Below are the calculated band gap, volume per atom and density of 12 crystals of space group R3m. All values come from PBE+D3(BJ) calculations in Quantum ESPRESSO 7.5.

\begin{tabular}{lrrr}
\hline
crystal & band gap (eV) & volume per atom (Å³) & density (g/cm³) \\
\hline
Bi4Te3S3 & 0.30 & 29.2 & 7.49 \\
HgPbTe2 & 0.21 & 37.5 & 7.35 \\
GaBiTeSe2 & 0.00 & 26.5 & 7.07 \\
CdHgSeS & 0.00 & 27.3 & 6.45 \\
AlGaTl2Te2Se2 & 0.00 & 29.7 & 6.41 \\
GaSbTeSe2 & 0.00 & 25.1 & 6.32 \\
GaAsTeSe2 & 0.00 & 23.5 & 6.08 \\
ZnCdSeS & 1.14 & 23.8 & 5.03 \\
AlGaO3 & 1.97 & 10.4 & 4.62 \\
SiGeN2 & 1.74 & 13.2 & 4.05 \\
RbNaI2O8 & 2.43 & 29.2 & 2.32 \\
NaHS & 3.34 & 16.3 & 1.90 \\
\hline
\end{tabular}

In general, the band gap is smaller where the density is higher. Bi4Te3S3 and AlGaTl2Te2Se2 run against this tendency. The density is 7.49 g/cm³ for Bi4Te3S3 and 6.41 g/cm³ for AlGaTl2Te2Se2, but the band gap of Bi4Te3S3, 0.30 eV, is larger than that of AlGaTl2Te2Se2, 0.00 eV. The density ranges from 1.90 g/cm³ for NaHS to 7.49 g/cm³ for Bi4Te3S3.